The mean nearest-neighbour distance, density, Fermi velocity and density of states near the Fermi level of 8 crystals of the CsCl type appear in the table that follows. They come from calculations with SCAN, carried out in VASP 6.6.1.

| crystal | mean nearest-neighbour distance (Å) | density (g/cm³) | mean Fermi velocity (×10⁵ m/s) | DOS within 0.2 eV of the Fermi level (states/eV per atom) |
|---|---|---|---|---|
| LiZr | 2.91 | 4.3 | 3.4 | 1.0 |
| IrSi | 2.55 | 14.3 | 3.5 | 1.1 |
| TiRh | 2.67 | 8.5 | 3.6 | 1.4 |
| LiNb | 2.71 | 5.4 | 5.0 | 0.6 |
| AlAg | 2.74 | 7.0 | 8.7 | 0.4 |
| InGe | 3.05 | 7.1 | 12.9 | 0.5 |
| InPb | 3.33 | 9.4 | 13.4 | 0.5 |
| GaPb | 3.19 | 9.2 | 14.4 | 0.4 |

As a general tendency, where the mean nearest-neighbour distance is larger, the Fermi velocity is higher too. This does not hold for every pair. Although the mean nearest-neighbour distance of LiZr (2.91 Å) is larger than that of TiRh (2.67 Å), the Fermi velocity of LiZr is lower: 3.4 ×10⁵ m/s against 3.6 ×10⁵ m/s. The mean nearest-neighbour distance is largest for InPb (3.33 Å) and smallest for IrSi (2.55 Å).